The following table contains calculated minimum direct gaps for 8 crystals that contain hafnium. The calculations were done with r2SCAN in VASP 6.6.1. Prior to these calculations, the crystal structures were relaxed with PBE. The column with the mean atomic mass is determined by the formula of each crystal rather than by the calculations.

```
crystal	structure	mean atomic mass (u)	minimum direct gap (eV)
ZrHfO4	Cmmm	56	4.2
Hf2SiSnO8	Cmm2	53	3.3
HfTi3O8	Cmmm	38	2.4
LaHfTaO6	P312	66	4.8
CaZrHfPbO6	F-43m	61	3.6
BaSrHfTiO6	Pmmm	55	2.8
ZrHfO4	P2_1/c	56	4.2
Ba3ZrHf2O9	Cmmm	67	4.1
```

I obtain the largest minimum direct gap for LaHfTaO6, with 4.8 eV, and the smallest for HfTi3O8, with 2.4 eV. Looking at the minimum direct gaps and mean atomic masses together, a larger minimum direct gap is mostly accompanied by a higher mean atomic mass. This does not hold for ZrHfO4 (Cmmm) and CaZrHfPbO6. Although the minimum direct gap of ZrHfO4 (Cmmm) is larger (4.2 eV compared with 3.6 eV), its mean atomic mass of 56 u is lower than the 61 u of CaZrHfPbO6. The mean minimum direct gap is 4.0 eV among the 4 crystals that contain zirconium and 3.3 eV among the others.